# Calculated mean nearest-neighbour distance, density and formation energy for crystals of space group I-4m2

The table below lists mean nearest-neighbour distance, density and formation energy for 13 crystals of space group I-4m2. All values are calculated, using MACE-MPA-0 in MACE.

```
crystal,mean nearest-neighbour distance (Å),density (g/cm³),formation energy (eV/atom)
ZrHf2SiO8,1.8585,6.79,-3.29
NbRuO4,2.0274,5.68,-1.86
Zr2Mo2CN,2.1143,7.87,-0.47
ScAlIn2N4,2.1566,6.40,-0.55
Ga2InB2P5,2.1965,4.06,-0.12
HfTiS4,2.4395,4.48,-1.28
Si4Pb,2.4455,4.41,0.24
ZrNiRuSi2,2.4544,6.93,-0.79
MgCuPCl,2.4862,3.35,-0.57
Cd5TeSe2S2,2.6621,5.09,-0.60
CeCuAgGe2,2.6651,7.89,-0.41
In3Sb2P,2.7362,5.25,-0.13
MgCd2Te3,2.8509,4.84,-0.62
```

For density, CeCuAgGe2 is at the top with 7.89 g/cm³. MgCuPCl is at the bottom with 3.35 g/cm³. Formation energy and density don't seem related here. Neither one tells you much about the other. Group the crystals by whether they contain zirconium. The 3 that do have a mean density of 7.20 g/cm³. The others come to 5.14 g/cm³.